## Calculated density of states near the Fermi level, volume per atom and density for crystals of space group P-3m1 that contain silicon

This table collects calculated density of states near the Fermi level, volume per atom and density for 11 crystals of space group P-3m1 that contain silicon. The method throughout is PBE, and the program is Quantum ESPRESSO 7.5.

| crystal | DOS within 0.2 eV of the Fermi level (states/eV per atom) | volume per atom (Å³) | density (g/cm³) |
|---|---|---|---|
| AlCo2Si2 | 0.304 | 12.376 | 5.4 |
| YAl2Si2 | 0.327 | 20.124 | 3.3 |
| Mg2ZrHfSi2 | 0.651 | 18.030 | 5.7 |
| SiSn | 0.305 | 27.777 | 4.4 |
| SrSi2Sn2 | 0.258 | 27.326 | 4.6 |
| ZrCo2Si6 | 0.308 | 14.721 | 4.7 |
| SrCd2Si2 | 0.668 | 25.671 | 4.8 |
| Ni2RuSi6 | 0.266 | 14.008 | 5.1 |
| Co2RuSi6 | 0.370 | 13.563 | 5.3 |
| Ni2PtSi6 | 0.296 | 14.484 | 6.1 |
| SrMg2Si2 | 0.950 | 26.150 | 2.4 |

Broadly, the density moves against the volume per atom: a larger volume per atom mostly goes with a lower density. One exception is Mg2ZrHfSi2. Its volume per atom is larger than that of Ni2RuSi6 (18.030 Å³ against 14.008 Å³), yet its density is higher (5.7 g/cm³ against 5.1 g/cm³).

The higher density of Mg2ZrHfSi2 compared with Ni2RuSi6, despite its larger volume per atom, comes from the mass of its atoms: on average they weigh 62.4 u, against 43.0 u for Ni2RuSi6. The volume per atom hardly differs between SrCd2Si2 and SrMg2Si2, at 25.671 Å³ and 26.150 Å³. Their densities, 4.8 g/cm³ and 2.4 g/cm³, differ clearly. The largest volume per atom in the table belongs to SiSn (27.777 Å³). The smallest volume per atom belongs to AlCo2Si2 (12.376 Å³).